The table lists gap between filled and empty levels and maximum atomic spin moment for 15 hydrogen interstitials, calculated at the HSE06@PBE level with GPAW 26.7.0. All crystal structures had been relaxed with PBEsol prior to these calculations.

<table>
<tr><th>crystal</th><th>crystal structure</th><th>defect</th><th>gap between filled and empty levels (eV)</th><th>max. spin moment of an atom (μB)</th></tr>
<tr><td>WMoPb2O8</td><td>I-4</td><td>H interstitial, cell of 25 atoms</td><td>1.9</td><td>0.74</td></tr>
<tr><td>ZnCdW2O8</td><td>P2</td><td>H interstitial, cell of 25 atoms</td><td>1.3</td><td>0.64</td></tr>
<tr><td>Si2CO6</td><td>C2</td><td>H interstitial, cell of 37 atoms</td><td>3.6</td><td>0.28</td></tr>
<tr><td>RbF</td><td>rock salt</td><td>H interstitial, cell of 33 atoms</td><td>5.0</td><td>0.26</td></tr>
<tr><td>Si2N2O</td><td>Cmc2_1</td><td>H interstitial, cell of 41 atoms</td><td>4.7</td><td>0.26</td></tr>
<tr><td>Al2O3</td><td>R-3c</td><td>H interstitial, cell of 41 atoms</td><td>3.6</td><td>0.24</td></tr>
<tr><td>LiAlO2</td><td>R-3m</td><td>H interstitial, cell of 29 atoms</td><td>3.4</td><td>0.22</td></tr>
<tr><td>LiCl</td><td>rock salt</td><td>H interstitial, cell of 33 atoms</td><td>3.1</td><td>0.22</td></tr>
<tr><td>ZnS</td><td>P4_2/mnm</td><td>H interstitial, cell of 33 atoms</td><td>1.3</td><td>0.21</td></tr>
<tr><td>ZrHfGeSnO8</td><td>I-4</td><td>H interstitial, cell of 25 atoms</td><td>2.5</td><td>0.21</td></tr>
<tr><td>SiC</td><td>wurtzite</td><td>H interstitial, cell of 49 atoms</td><td>1.1</td><td>0.17</td></tr>
<tr><td>ZrHfPb2O6</td><td>R3m</td><td>H interstitial, cell of 31 atoms</td><td>1.0</td><td>0.15</td></tr>
<tr><td>NaH</td><td>I4/mmm</td><td>H interstitial, +0.5% biaxial strain in the (001) plane, cell of 33 atoms</td><td>1.3</td><td>0.06</td></tr>
<tr><td>BaHCl</td><td>P4/nmm</td><td>H interstitial, cell of 25 atoms</td><td>0.9</td><td>0.06</td></tr>
<tr><td>RbH</td><td>rock salt</td><td>H interstitial, cell of 33 atoms</td><td>1.0</td><td>0.03</td></tr>
</table>

Where the gap between filled and empty levels is larger, the maximum atomic spin moment is usually larger too. Compared with the H interstitial in ZnCdW2O8, the H interstitial in LiAlO2 has a larger gap between filled and empty levels, 3.4 eV against 1.3 eV, but a smaller maximum atomic spin moment, 0.22 μB against 0.64 μB. Averaged over the 3 crystals that contain hydrogen, the maximum atomic spin moment is 0.05 μB. The remaining crystals average 0.30 μB.